Crystals that contain titanium: volume per atom, longitudinal speed of sound and Young's modulus

The table below lists volume per atom, longitudinal speed of sound and Young's modulus for 9 crystals that contain titanium, calculated with MACE-MPA-0 in MACE.

| crystal | structure | volume per atom (Å³) | longitudinal speed of sound (km/s) | Young's modulus (GPa) |
|---|---|---|---|---|
| TiNbV2O8 | P2/m | 11.11 | 7.48 | 167.9 |
| LaTiAlPbO6 | P4_2/mmc | 11.85 | 6.63 | 256.3 |
| TiInO3 | cubic perovskite | 12.22 | 7.33 | 188.7 |
| Sr2TiRuO6 | P4/mbm | 12.41 | 6.64 | 174.6 |
| Ba3Hf2TiO9 | P-3m1 | 14.26 | 6.23 | 240.9 |
| TiCuAgRu | P4mm | 15.14 | 4.05 | 84.8 |
| Ti2SiGe | Pmc2_1 | 15.37 | 6.85 | 199.1 |
| TiAl2Ag | P4/mmm | 15.92 | 6.23 | 175.4 |
| ZrTi2Si3O12 | P1 | 16.75 | 3.52 | 27.5 |

In general, the volume per atom is smaller where the longitudinal speed of sound is higher. One departure from this concerns Ti2SiGe and LaTiAlPbO6. Although the longitudinal speed of sound of Ti2SiGe is higher, at 6.85 km/s against 6.63 km/s, its volume per atom is larger, at 15.37 Å³ against 11.85 Å³. Averaged over the 6 crystals that contain oxygen, the volume per atom is 13.10 Å³, against 15.48 Å³ for the remaining crystals. Of all entries, ZrTi2Si3O12 has the largest volume per atom (16.75 Å³) and TiNbV2O8 the smallest (11.11 Å³).